## Listing of density and minimum direct gap for crystals of space group P3m1

We calculate density and minimum direct gap for 19 crystals of space group P3m1 with PBE, using Quantum ESPRESSO, and list them below.

<table>
<tr><th>crystal</th><th>density (g/cm³)</th><th>minimum direct gap (eV)</th></tr>
<tr><td>CuAuI2</td><td>6.83</td><td>0.28</td></tr>
<tr><td>LaYO3</td><td>6.00</td><td>4.46</td></tr>
<tr><td>BaSr2Ti2SnO9</td><td>5.71</td><td>2.58</td></tr>
<tr><td>Zn3CdSe4</td><td>5.18</td><td>0.76</td></tr>
<tr><td>MgZn3Te4</td><td>4.94</td><td>1.20</td></tr>
<tr><td>SrGaGeH</td><td>4.89</td><td>0.39</td></tr>
<tr><td>ScGaAsN</td><td>4.57</td><td>1.32</td></tr>
<tr><td>Y3Al3Ga2N8</td><td>4.54</td><td>1.88</td></tr>
<tr><td>Mg3Zn2CdTe6</td><td>4.52</td><td>1.06</td></tr>
<tr><td>Ga6AsP5</td><td>4.20</td><td>0.94</td></tr>
<tr><td>GaB2PN2</td><td>4.19</td><td>1.15</td></tr>
<tr><td>AlIn2P3</td><td>3.96</td><td>1.04</td></tr>
<tr><td>ZnBeCdS3</td><td>3.92</td><td>1.74</td></tr>
<tr><td>Zn2Be2SeS3</td><td>3.72</td><td>2.06</td></tr>
<tr><td>Cs3SbAsCl9</td><td>3.15</td><td>2.53</td></tr>
<tr><td>Na2Li2Se3S</td><td>3.07</td><td>0.47</td></tr>
<tr><td>Mg2TeS</td><td>3.05</td><td>1.50</td></tr>
<tr><td>Na2LiBr2Cl</td><td>2.87</td><td>4.28</td></tr>
<tr><td>Mg4TeSeS2</td><td>2.87</td><td>1.33</td></tr>
</table>

The largest minimum direct gap belongs to LaYO3 (4.46 eV), the smallest to CuAuI2 (0.28 eV). No clear trend links density to minimum direct gap in this table.